Crystals that contain nitrogen and their Poisson's ratio, mean nearest-neighbour distance and shear modulus

Each row of the table is one of 12 crystals that contain nitrogen. The columns give the Poisson's ratio, mean nearest-neighbour distance and shear modulus from PET-MAD-S 1.6 calculations. UPET was used for all of them.

| crystal | structure | Poisson's ratio | mean nearest-neighbour distance (Å) | shear modulus (GPa) |
|---|---|---|---|---|
| Sc2AlGaN4 | I4/mmm | 0.196 | 2.066 | 161.2 |
| HfWN2 | P-6 | 0.262 | 2.093 | 159.6 |
| Sc4InN5 | I4/m | 0.199 | 2.215 | 140.6 |
| Hf2V2CN3 | C2/m | 0.284 | 2.099 | 136.8 |
| Ta2Nb2N5 | Cm | 0.287 | 2.104 | 131.0 |
| Si2Ge3SnN8 | P1 | 0.290 | 1.788 | 105.3 |
| Zr2HfN4 | Imma | 0.305 | 2.118 | 99.2 |
| Y2In5N7 | R-3m | 0.262 | 2.351 | 96.7 |
| Ga3In2N5 | C2 | 0.286 | 1.992 | 82.9 |
| Ga3In2N5 | R3m | 0.295 | 1.992 | 77.6 |
| GaInN2 | P-4m2 | 0.293 | 2.016 | 77.3 |
| In6PN5 | Cm | 0.327 | 2.191 | 46.6 |

Look at the Poisson's ratio and the shear modulus side by side. Where the Poisson's ratio is higher, the shear modulus is mostly lower. An exception appears with Ta2Nb2N5 and Y2In5N7. Of the two, Ta2Nb2N5 has the higher Poisson's ratio: 0.287 versus 0.262. Its shear modulus, however, is higher: 131.0 GPa versus 96.7 GPa.